**Calculated Debye temperature, heat capacity at 300 K, elastic constant C12 and elastic constant C44 of crystals with the half-Heusler structure**

Here we look at 6 crystals with the half-Heusler structure. For each one, LDA calculations in VASP 6.6.1 gave the Debye temperature, heat capacity at 300 K, elastic constant C12 and elastic constant C44 shown in the table.

| crystal | elastic Debye temperature (K) | isobaric heat capacity at 300 K (J/(K·mol of atoms)) | C12 (GPa) | C44 (GPa) |
|---|---|---|---|---|
| HfPtSi | 309.23 | 23.22 | 149 | 88.80 |
| LiZnN | 694.20 | 19.01 | 53 | 85.56 |
| ZrPtSi | 341.24 | 22.99 | 139 | 80.18 |
| LiMgN | 924.14 | 18.00 | 26 | 73.46 |
| MgNiSb | 363.24 | 23.99 | 65 | 51.24 |
| MgPtSb | 250.00 | 24.27 | 86 | 41.88 |

Start with the extremes: the heat capacity at 300 K is highest for MgPtSb, at 24.27 J/(K·mol of atoms), and lowest for LiMgN, at 18.00 J/(K·mol of atoms). Crystals with a higher heat capacity at 300 K mostly have a lower Debye temperature. Not every pair follows this. For MgNiSb and HfPtSi the heat capacity at 300 K is 23.99 J/(K·mol of atoms) and 23.22 J/(K·mol of atoms), and the Debye temperature is 363.24 K and 309.23 K, so MgNiSb has the higher heat capacity at 300 K but the higher Debye temperature. Mean heat capacity at 300 K: 23.49 J/(K·mol of atoms) for the 3 crystals that contain platinum, 20.33 J/(K·mol of atoms) for all others.